# Mean nearest-neighbour distance and formation energy for a set of crystals of space group I4/mmm

For 14 crystals of space group I4/mmm, the table gives the mean nearest-neighbour distance and formation energy as calculated with SevenNet-0 in SevenNet 0.13.0. Mean atomic masses are obtained from the formulas, independently of any calculation.

| crystal | mean atomic mass (u) | mean nearest-neighbour distance (Å) | formation energy (eV/atom) |
|---|---|---|---|
| In2Co | 96.19 | 2.7462 | 0.12 |
| Hf2Ag | 154.95 | 3.0287 | -0.13 |
| TaW2 | 182.88 | 2.7406 | -0.23 |
| ScMn4Al8 | 36.97 | 2.5859 | -0.36 |
| NbAl3 | 43.46 | 2.7250 | -0.42 |
| CoNi2Si6 | 38.31 | 2.3280 | -0.42 |
| TaPd3 | 125.05 | 2.7866 | -0.47 |
| KNi2Se2 | 62.89 | 2.5847 | -0.54 |
| TiPd2 | 86.90 | 2.7075 | -0.65 |
| Sc2GaN3 | 33.61 | 2.1790 | -1.33 |
| SrPb2F6 | 68.45 | 2.3605 | -2.73 |
| ScAlTl2F8 | 52.72 | 2.0743 | -3.10 |
| Hf2TiO6 | 55.65 | 2.1558 | -3.28 |
| Sr2CaMgF8 | 32.63 | 2.3237 | -3.71 |

In most cases, a crystal whose formation energy is higher also has a larger mean nearest-neighbour distance. Compare CoNi2Si6 with TiPd2: the formation energy is -0.42 eV/atom and -0.65 eV/atom, so CoNi2Si6 has the higher formation energy. The mean nearest-neighbour distance of CoNi2Si6 (2.3280 Å) is nevertheless smaller than that of TiPd2 (2.7075 Å).